We calculated formation energy, minimum optical phonon frequency and bulk modulus for 10 crystals of four elements with MACE-MPA-0, running MACE 0.3.16. The values follow.

| crystal | structure | formation energy (eV/atom) | min. optical phonon at Γ (cm⁻¹) | bulk modulus (GPa) |
|---|---|---|---|---|
| Si6GeSnC6 | R3m | 0.094 | 60.8 | 157.79 |
| MgZnGe2Sb4 | I-4 | -0.009 | 36.0 | 44.47 |
| AlGaIn3Sb5 | Cm | -0.135 | 38.6 | 44.38 |
| Al2GaB3P6 | P3m1 | -0.183 | 57.4 | 87.08 |
| TiNbV2Si8 | Pmm2 | -0.411 | 90.2 | 145.09 |
| TiNiPd2Si4 | Pm | -0.469 | 81.1 | 131.81 |
| TiCoPtRu | Pmmm | -0.493 | 110.0 | 221.27 |
| Nb3Ni4WSi4 | Pm | -0.641 | 100.1 | 215.85 |
| CoPtIr2Si4 | Pm | -0.659 | 72.5 | 198.60 |
| Al2GaInO6 | P-3m1 | -2.469 | 93.8 | 187.66 |

TiCoPtRu has the highest minimum optical phonon frequency in the table, 110.0 cm⁻¹. The lowest belongs to MgZnGe2Sb4, with 36.0 cm⁻¹. Where the bulk modulus is higher, the minimum optical phonon frequency is mostly higher too. The tendency fails for Si6GeSnC6 and TiNiPd2Si4: bulk modulus 157.79 GPa against 131.81 GPa, minimum optical phonon frequency 60.8 cm⁻¹ against 81.1 cm⁻¹. The crystal with the higher bulk modulus, Si6GeSnC6, has the lower minimum optical phonon frequency. CoPtIr2Si4 and TiNbV2Si8 are also an exception: CoPtIr2Si4 has the higher bulk modulus (198.60 GPa against 145.09 GPa), yet its minimum optical phonon frequency is lower (72.5 cm⁻¹ against 90.2 cm⁻¹). Averaged over the 3 crystals that contain titanium, the minimum optical phonon frequency is 93.8 cm⁻¹, against 65.6 cm⁻¹ for the rest.